## Lattice parameter c and density of states near the Fermi level of crystals of space group I4_1md

Calculated values of the lattice parameter c and density of states near the Fermi level for 6 crystals of space group I4_1md are summarized below. The calculations used r2SCAN as implemented in GPAW. The mean atomic mass is given for reference and follows from the formula, not from the calculations.

| crystal | c (Å) | DOS within 0.2 eV of the Fermi level (states/eV per atom) | mean atomic mass (u) |
|---|---|---|---|
| LaAlGe | 14.779 | 0.19 | 80 |
| MoAs | 11.597 | 0.67 | 85 |
| WAs | 11.543 | 0.59 | 129 |
| NbS | 11.308 | 0.55 | 62 |
| TaS | 11.204 | 0.47 | 107 |
| WP | 11.186 | 0.51 | 107 |

Sorting the crystals by mean atomic mass does not bring any clear order into their densities of states near the Fermi level.